The following table gives calculated values of mean nearest-neighbour distance and maximum atomic spin moment for 9 films that contain platinum. The calculations were carried out in GPAW at the PBE level.

| crystal | crystal structure | film | mean nearest-neighbour distance (Å) | max. spin moment of an atom (μB) |
|---|---|---|---|---|
| TiPtSi2(010) | – | 7 Å, Ti at the surface | 2.460 | 0.1 |
| CoPtSi2(010) | – | 7 Å, Co at the surface | 2.249 | 0.2 |
| V3Ni2Pt4(001) | – | 13 Å, Ni at the surface | 2.613 | 0.5 |
| Fe3Pt(111) | Cu3Au type | 4.3 Å | 2.611 | 2.9 |
| MnGaFePt(110) | F-43m | 4.2 Å | 2.590 | 3.7 |
| Sc2Mn3Pt5Sb5(110) | – | 11 Å, Sc at the surface | 2.662 | 3.8 |
| Mn3Cu2Pt5Sb5(110) | – | 11 Å, Cu at the surface | 2.613 | 3.8 |
| MnPtSb(110) | – | 11 Å, Mn at the surface | 2.642 | 3.9 |
| Mn3Pt5Re2Sb5(110) | – | 11 Å, Re at the surface | 2.646 | 3.9 |

As a rule, though not without exceptions, the crystals with a larger mean nearest-neighbour distance are also those with a larger maximum atomic spin moment. One pair that departs from this trend is V3Ni2Pt4(001) and MnGaFePt(110). Although the mean nearest-neighbour distance of V3Ni2Pt4(001) is larger (2.613 Å compared with 2.590 Å), its maximum atomic spin moment of 0.5 μB is smaller than the 3.7 μB found for MnGaFePt(110).